## Results for crystals of three elements: effective electron mass, effective hole mass and band gap

The following values are calculated, not measured: effective electron mass, effective hole mass and band gap for 6 crystals of three elements, obtained with optB88-vdW in SIESTA.

```
crystal	electron mass (mₑ)	hole mass (mₑ)	band gap (eV)
Ca3SnI8 (P3m1)	0.5	2.5	2.276
CaSO4 (Cmcm)	0.5	3.1	5.731
ScGaN2 (R-3m)	0.5	0.6	1.539
WMo3S8 (P-6m2)	0.7	0.8	0.873
Li3PS4 (I-42m)	1.0	1.3	2.621
ZrGeCl6 (P-31m)	2.1	0.9	2.461
```

As a rule, though not without exceptions, a larger effective hole mass goes together with a larger band gap in this table. An exception is Ca3SnI8: its effective hole mass (2.5 mₑ) is larger than that of Li3PS4 (1.3 mₑ), yet its band gap (2.276 eV) is smaller than that of Li3PS4 (2.621 eV). The largest band gap in the table belongs to CaSO4 (5.731 eV), and the smallest to WMo3S8 (0.873 eV).